### Calculated elastic constant C33 and elastic constant C44 of crystals of space group R3m

Calculations with PET-OMAD-S in UPET 0.3.1 yielded the elastic constant C33 and elastic constant C44 of 9 crystals of space group R3m, which are listed below.

| crystal | C33 (GPa) | C44 (GPa) |
|---|---|---|
| SiSn3Pb6 | 59.2 | 11.38 |
| ZrVWC2 | 400.0 | 89.27 |
| Ge3Pb | 85.5 | 15.93 |
| ZrNbC | 243.3 | 6.94 |
| In3AgAu2 | 89.5 | 5.11 |
| Cd5Te2Se2S | 77.8 | 12.85 |
| Zn3Cd2TeS4 | 121.1 | 15.35 |
| Y2Al2GaN5 | 312.3 | 21.22 |
| Hf2Ti2CN3 | 425.4 | 190.02 |

The elastic constant C33 is highest for Hf2Ti2CN3 (425.4 GPa) and lowest for SiSn3Pb6 (59.2 GPa). Crystals with a higher elastic constant C33 tend to have a higher elastic constant C44 as well. One departure from the trend involves ZrNbC and Ge3Pb: ZrNbC has the higher elastic constant C33 of the two (243.3 GPa versus 85.5 GPa) but the lower elastic constant C44 (6.94 GPa versus 15.93 GPa). The trend is also broken by In3AgAu2 relative to SiSn3Pb6: despite a higher elastic constant C33 (89.5 GPa versus 59.2 GPa), In3AgAu2 shows an elastic constant C44 of 5.11 GPa, which is lower than the 11.38 GPa of SiSn3Pb6. Averaged over the 3 crystals that contain carbon, the elastic constant C33 is 356.2 GPa, and over the others 124.2 GPa.